# Results for crystals that contain germanium: bulk modulus and longitudinal speed of sound

For 9 crystals that contain germanium, the table gives the bulk modulus and longitudinal speed of sound as calculated with PET-OMAD-S in UPET 0.3.1.

| crystal | bulk modulus (GPa) | longitudinal speed of sound (km/s) |
|---|---|---|
| Mg4Si2GeSnN8 (P1) | 152.62 | 8.09 |
| Ge3Pb (P3m1) | 46.28 | 3.30 |
| CaGe2Sn (P4/mmm) | 56.54 | 3.87 |
| Si3Ge3SnC (Pmm2) | 84.82 | 5.48 |
| Si3Ge5Pb2 (Imm2) | 57.05 | 4.06 |
| Pt6Si2Ge (Cmcm) | 208.59 | 4.32 |
| GePbBi2Te5 (P1) | 29.35 | 2.59 |
| PdPtSiGe (Pmc2_1) | 157.63 | 4.59 |
| GePbSe2 (P4/mmm) | 54.38 | 3.51 |

In the table, the highest longitudinal speed of sound belongs to Mg4Si2GeSnN8 (8.09 km/s) and the lowest longitudinal speed of sound to GePbBi2Te5 (2.59 km/s). A higher bulk modulus mostly goes with a higher longitudinal speed of sound.

A counterexample is Pt6Si2Ge, whose bulk modulus of 208.59 GPa is higher than the 152.62 GPa of Mg4Si2GeSnN8, while its longitudinal speed of sound, 4.32 km/s, is lower than the 8.09 km/s found for Mg4Si2GeSnN8. Among the crystals, 3 contain tin. Their mean longitudinal speed of sound is 5.81 km/s, that of the others 3.73 km/s.